Here 7 crystals of space group P-43m are listed with maximum atomic spin moments. These values were calculated in VASP with SCAN. These calculations start from structures relaxed with PBEsol. Mean atomic masses come from the chemical formula alone.

<table>
<tr><th>crystal</th><th>max. spin moment of an atom (μB)</th><th>mean atomic mass (u)</th></tr>
<tr><td>MnPtSb</td><td>4.1</td><td>124</td></tr>
<tr><td>MnAgPtPb</td><td>4.2</td><td>141</td></tr>
<tr><td>MnCoS</td><td>3.7</td><td>49</td></tr>
<tr><td>KMnCu3S4</td><td>3.0</td><td>46</td></tr>
<tr><td>KVCu3S4</td><td>1.0</td><td>45</td></tr>
<tr><td>GdY3Ni4Sb4</td><td>6.9</td><td>95</td></tr>
<tr><td>ErY3Ni4Sb4</td><td>3.1</td><td>96</td></tr>
</table>

In most pairs of crystals, the one with the higher mean atomic mass also has the larger maximum atomic spin moment. The tendency fails for MnPtSb and GdY3Ni4Sb4. The mean atomic mass is 124 u for MnPtSb and 95 u for GdY3Ni4Sb4. The maximum atomic spin moment is 4.1 μB for MnPtSb and 6.9 μB for GdY3Ni4Sb4, so that of MnPtSb is smaller.